### Computed formation energy, volume per atom and lattice parameter c for crystals of the CdI2 type

Calculation setup: LDA, code SIESTA 5.4.2. The table gives formation energy, volume per atom and lattice parameter c for 8 crystals of the CdI2 type.

```
crystal,formation energy (eV/atom),volume per atom (Å³),c (Å)
ZrSe2,-1.413,23.73,5.952
WS2,-0.814,16.72,5.756
CaGe2,-0.576,21.92,4.772
Nb2C,-0.556,13.64,4.917
RhTe2,-0.325,23.49,5.372
VTe2,-0.284,23.52,6.426
TaTe2,-0.270,25.47,6.674
CoTe2,-0.129,21.54,5.400
```

The lattice parameter c of TaTe2 is the largest in the set (6.674 Å), and that of CaGe2 is the smallest (4.772 Å). As a rule, lattice parameter c and volume per atom go up together here: a larger lattice parameter c mostly comes with a larger volume per atom. WS2 and CaGe2 do not fit the tendency. The lattice parameter c of WS2 is larger (5.756 Å against 4.772 Å), while its volume per atom is smaller (16.72 Å³ against 21.92 Å³). Splitting the table, the 4 crystals that contain tellurium average 5.968 Å in lattice parameter c, against 5.349 Å for all others.